# Table of Young's modulus, formation energy and maximum zone-centre phonon frequency without LO shift for crystals that contain mercury

The calculations used SevenNet-0 as implemented in SevenNet 0.13.0. They were carried out for 8 crystals that contain mercury. The table gives the resulting Young's modulus, formation energy and maximum zone-centre phonon frequency without LO shift.

```
crystal      structure  Young's modulus (GPa)  formation energy (eV/atom)  max. phonon at Γ, no LO shift (cm⁻¹)
ZnCd2HgSe4        P3m1                     36                      -0.529                                194.48
Cd4Hg4SeS7          Pm                     36                      -0.387                                269.87
Cd7HgS8             Cm                     37                      -0.574                                276.16
Ag2HgGeSe4       I-42m                     25                      -0.223                                240.95
MgHgO2          Pmn2_1                     66                      -1.413                                518.17
Mg2Hg2Te3Se         Pm                     29                      -0.557                                254.89
Zn2Hg2Te3Se       Pmm2                     33                      -0.353                                160.19
Au2HgSiTe4       I-42m                     16                      -0.140                                294.52
```

In most pairs of crystals, the one with the higher formation energy has the lower Young's modulus. Cd4Hg4SeS7 and Mg2Hg2Te3Se go against this tendency. Cd4Hg4SeS7 has the higher formation energy, -0.387 eV/atom against -0.557 eV/atom. Yet its Young's modulus is higher, 36 GPa against 29 GPa. The 3 crystals that contain tellurium have a mean Young's modulus of 26 GPa. The others have a mean of 40 GPa.